### Point defects in crystals that contain molybdenum: maximum gap near the Fermi level and substitution energy

We used the unnamed code with r2SCAN to calculate the maximum gap near the Fermi level and substitution energy of 9 point defects in crystals that contain molybdenum. The table shows the values.

```
crystal,crystal structure,defect,max. gap near the Fermi level (eV),substitution energy (eV)
NiMoO4,P2/c,"Ga-doped, cell of 24 atoms",1.23,-1.241
ZnMoO4,–,"B-doped, sheet, cell of 36 atoms",2.62,-0.026
CaMoO4,I4_1/a,"V-doped, cell of 48 atoms",3.52,1.371
Na2MoO4,spinel,"Nb-doped, cell of 56 atoms",4.62,1.085
Nb2W2MoS10,–,"Se-doped, sheet, cell of 30 atoms",1.21,0.398
MoBiF6,R-3,"Pb-doped, cell of 32 atoms",1.90,-0.456
SrMoO4,I4_1/a,"K-doped, cell of 48 atoms",4.11,5.878
Mo3Te4,R-3,"I-doped, cell of 28 atoms",0.92,-0.378
MgMoO4,C2/m,"Ta-doped, cell of 24 atoms",3.30,-0.014
```

Nb-doped Na2MoO4 has the largest maximum gap near the Fermi level, at 4.62 eV, and I-doped Mo3Te4 the smallest, at 0.92 eV. Where the substitution energy is higher, the maximum gap near the Fermi level is usually larger too. The tendency does not hold for Se-doped Nb2W2MoS10 and B-doped ZnMoO4. Although the substitution energy of Se-doped Nb2W2MoS10 is higher (0.398 eV against −0.026 eV), its maximum gap near the Fermi level is smaller (1.21 eV against 2.62 eV). The defects are neutral. Their energies are for atoms exchanged with the pure elements.